Below are calculated elastic constant C11 and bulk modulus for 8 crystals that contain iridium. The calculations used r2SCAN and ran in the unnamed code.

| crystal | C11 (GPa) | bulk modulus (GPa) |
|---|---|---|
| IrBi3 (Im-3) | 167 | 85.26 |
| ZrIrP2 (P4/nmm) | 231 | 168.11 |
| ScIr2 (cubic Laves) | 341 | 235.90 |
| CuIr2 (I4/mcm) | 345 | 272.90 |
| AlIr (CsCl type) | 350 | 251.91 |
| TiAgIr2 (P4/mmm) | 357 | 244.37 |
| CuIr (WC type) | 451 | 257.92 |
| CuPtIrRu (P3m1) | 490 | 266.96 |

At the top for bulk modulus stands CuIr2, with 272.90 GPa. At the bottom stands IrBi3, with 85.26 GPa. There is a clear trend. A higher bulk modulus tends to come with a higher elastic constant C11. A few crystals may break it. CuIr2 and TiAgIr2 go against the trend. The bulk modulus is 272.90 GPa for CuIr2 and 244.37 GPa for TiAgIr2. But the elastic constant C11 is 345 GPa for CuIr2 and 357 GPa for TiAgIr2, so it is lower for CuIr2.